Worked example: density, mean nearest-neighbour distance and minimum direct gap of crystals of space group P6_3mc that contain selenium

We begin with a table of 10 crystals of space group P6_3mc that contain selenium, giving the density, mean nearest-neighbour distance and minimum direct gap of each as calculated with r2SCAN in the program VASP 6.6.1.

| crystal | density (g/cm³) | mean nearest-neighbour distance (Å) | minimum direct gap (eV) |
|---|---|---|---|
| CuSeCN | 3.58 | 1.51 | 2.2 |
| Zn3SeS2 | 4.56 | 2.35 | 2.2 |
| ZnSe | 5.26 | 2.45 | 1.9 |
| MgZnSe2 | 4.21 | 2.48 | 2.2 |
| ZnPbSeS | 6.19 | 2.52 | 1.7 |
| MgSe | 3.27 | 2.57 | 3.3 |
| Cd2SeS | 5.14 | 2.58 | 1.2 |
| MgCd2Se3 | 4.80 | 2.62 | 1.6 |
| Cd3TeSe2 | 5.56 | 2.69 | 0.6 |
| K6ZnSe4 | 2.88 | 2.94 | 2.1 |

Looking down the minimum direct gap column, the values run from 0.6 eV for Cd3TeSe2 up to 3.3 eV for MgSe. As a general tendency, where the minimum direct gap is larger, the density is lower. Compare CuSeCN with K6ZnSe4: CuSeCN has the larger minimum direct gap, 2.2 eV as against 2.1 eV, and yet its density (3.58 g/cm³) is higher than that of K6ZnSe4 (2.88 g/cm³). Taking the 3 crystals that contain cadmium on their own, we find a mean minimum direct gap of 1.1 eV. For the remainder the mean is 2.2 eV.